### Density and volume per atom computed for a set of crystals that contain tin

The values of density and volume per atom shown here for 12 crystals that contain tin were obtained from calculations with r2SCAN, run in VASP.

| crystal | structure | density (g/cm³) | volume per atom (Å³) |
|---|---|---|---|
| NiCuPdSn | Pmmm | 10.1 | 14.225 |
| Cu4AuSn | C2 | 11.1 | 14.250 |
| Ag2HgSnSe2S2 | Fmm2 | 6.0 | 26.399 |
| Si4Ge5Sn | I-4 | 4.4 | 22.544 |
| MnCo2Sn | Heusler | 9.2 | 13.210 |
| HfSi2SnO8 | I-4 | 6.9 | 9.695 |
| KScSn2O6 | Amm2 | 5.2 | 13.282 |
| LuAuSn | P6_3mc | 12.0 | 22.718 |
| Sn3Pb | I-42d | 8.1 | 28.996 |
| Ag12Sn3Sb | Fmm2 | 9.7 | 18.992 |
| Ag2WSnO6 | R-3 | 8.5 | 12.052 |
| AgSn4 | Ccce | 7.5 | 25.700 |

Among these crystals, LuAuSn has the highest density, 12.0 g/cm³, and Si4Ge5Sn has the lowest, 4.4 g/cm³. Within this set, there is no evident tendency linking volume per atom with density. In these calculations the density is found as the ratio of mean atomic mass to volume per atom. When the mass is given in u and the volume in Å³, a factor of 1.6605 converts the ratio to g/cm³. MnCo2Sn and KScSn2O6 have nearly the same volume per atom (13.210 Å³ and 13.282 Å³), yet their densities differ clearly: 9.2 g/cm³ and 5.2 g/cm³.